### Calculated density and mean nearest-neighbour distance for crystals that contain oxygen

The table below gives the density and mean nearest-neighbour distance of 8 crystals that contain oxygen, calculated with TM in VASP 6.6.1. Mean atomic masses are included for reference. They are fixed by the composition and do not come from the calculations.

| crystal | density (g/cm³) | mean nearest-neighbour distance (Å) | mean atomic mass (u) |
|---|---|---|---|
| ZrHf3O8 (Amm2) | 9.45 | 2.0624 | 62.89 |
| La2SnPbO2 (P4mm) | 7.55 | 2.6359 | 105.95 |
| CeO2 (fluorite) | 7.14 | 2.3518 | 57.37 |
| CdSbO3 (R3) | 6.93 | 2.0890 | 56.43 |
| Ba2AgSbO6 (I4/m) | 6.87 | 2.1603 | 60.03 |
| GeO2 (Pbcn) | 6.25 | 1.8769 | 34.88 |
| Si3GeO8 (Cmmm) | 4.78 | 1.7839 | 23.74 |
| LiO (rock salt) | 2.38 | 2.0003 | 11.47 |

The density ranges from 2.38 g/cm³ for LiO up to 9.45 g/cm³ for ZrHf3O8. On balance, a higher density goes with a higher mean atomic mass in this set. One departure from the trend involves ZrHf3O8 and La2SnPbO2. The density is 9.45 g/cm³ for ZrHf3O8 and 7.55 g/cm³ for La2SnPbO2, whereas the mean atomic mass is 62.89 u and 105.95 u respectively, so the mean atomic mass of ZrHf3O8 is lower despite its higher density. La2SnPbO2 has heavier atoms than ZrHf3O8, yet each occupies 23.31 Å³ on average against 11.06 Å³. This larger volume per atom accounts for its lower density.